## Calculated values: volume per atom and maximum zone-centre phonon frequency without LO shift of crystals that contain lithium

This table covers 11 crystals that contain lithium. Their volume per atom and maximum zone-centre phonon frequency without LO shift were obtained from calculations with PET-OMAD-S in UPET.

```
crystal    structure  volume per atom (Å³)  max. phonon at Γ, no LO shift (cm⁻¹)
NaLiC2          Imm2                  15.1                               1870.83
Li3W4O12       Im-3m                  12.0                                879.73
LiInC       P6_3/mmc                  15.4                                551.23
Li2GaRh        F-43m                  12.9                                430.62
LiZnPd2      Heusler                  13.2                                398.44
Li2Au5          C2/m                  15.9                                388.24
Li2InIr        F-43m                  15.1                                385.29
Li4Au           R-3m                  17.5                                360.66
LiIn2AgS4        I-4                  23.1                                359.34
LiAuTe          Fddd                  25.4                                315.43
LiIn           Fd-3m                  19.5                                278.82
```

LiAuTe shows the largest volume per atom in the table (25.4 Å³), while Li3W4O12 shows the smallest volume per atom (12.0 Å³). Where the maximum zone-centre phonon frequency without LO shift is higher, the volume per atom is usually smaller. One departure from the trend concerns NaLiC2 and Li2GaRh. The maximum zone-centre phonon frequency without LO shift is 1870.83 cm⁻¹ for NaLiC2 and 430.62 cm⁻¹ for Li2GaRh, while the volume per atom is 15.1 Å³ and 12.9 Å³ respectively, so the volume per atom of NaLiC2 is larger. Likewise, LiInC and LiZnPd2 do not follow the pattern. With 551.23 cm⁻¹, LiInC has the higher maximum zone-centre phonon frequency without LO shift of the two, compared with 398.44 cm⁻¹ for LiZnPd2, yet the volume per atom of LiInC (15.4 Å³) is larger than that of LiZnPd2 (13.2 Å³). Averaged over the 3 crystals that contain gold, the volume per atom is 19.6 Å³, compared with 15.8 Å³ for the remaining entries. Li4Au and LiIn2AgS4 have nearly the same maximum zone-centre phonon frequency without LO shift (360.66 cm⁻¹ and 359.34 cm⁻¹) but clearly different values of the volume per atom, at 17.5 Å³ and 23.1 Å³.